Distance to the site's neighbours, change in volume per atom and maximum gap near the Fermi level across barium-doped crystals that contain sulfur

Using VASP with r2SCAN, the distance to the site's neighbours, change in volume per atom and maximum gap near the Fermi level were calculated for 6 barium-doped crystals that contain sulfur, and the results are collected below.

```json
[
  {"crystal": "Sr4Te3S", "crystal structure": "Pm-3m", "defect": "Ba-doped, cell of 32 atoms", "mean distance to neighbours (Å)": 3.36, "change in volume (%)": 1.2, "max. gap near the Fermi level (eV)": 2.241},
  {"crystal": "KLaSiS4", "crystal structure": "P2_1/m", "defect": "Ba-doped, cell of 28 atoms", "mean distance to neighbours (Å)": 3.16, "change in volume (%)": 1.2, "max. gap near the Fermi level (eV)": 2.874},
  {"crystal": "Na2PS3", "crystal structure": "C2/m", "defect": "Ba-doped, cell of 36 atoms", "mean distance to neighbours (Å)": 3.08, "change in volume (%)": 4.9, "max. gap near the Fermi level (eV)": 2.805},
  {"crystal": "KNiPS4", "crystal structure": "P4_2/mnm", "defect": "Ba-doped, cell of 28 atoms", "mean distance to neighbours (Å)": 3.31, "change in volume (%)": -0.8, "max. gap near the Fermi level (eV)": 0.301},
  {"crystal": "SrS", "crystal structure": "rock salt", "defect": "Ba-doped, cell of 32 atoms", "mean distance to neighbours (Å)": 3.11, "change in volume (%)": 1.3, "max. gap near the Fermi level (eV)": 2.873},
  {"crystal": "RbYS2", "crystal structure": "R-3m", "defect": "Ba-doped, cell of 28 atoms", "mean distance to neighbours (Å)": 3.22, "change in volume (%)": -1.5, "max. gap near the Fermi level (eV)": 2.596}
]
```

As a rule, though not without exception, the crystals with a larger change in volume per atom show a smaller distance to the site's neighbours. The tendency does not hold for Ba-doped Sr4Te3S compared with Ba-doped RbYS2. Although the change in volume per atom of Ba-doped Sr4Te3S is larger, 1.2 % as opposed to -1.5 %, its distance to the site's neighbours of 3.36 Å is larger than the 3.22 Å of Ba-doped RbYS2.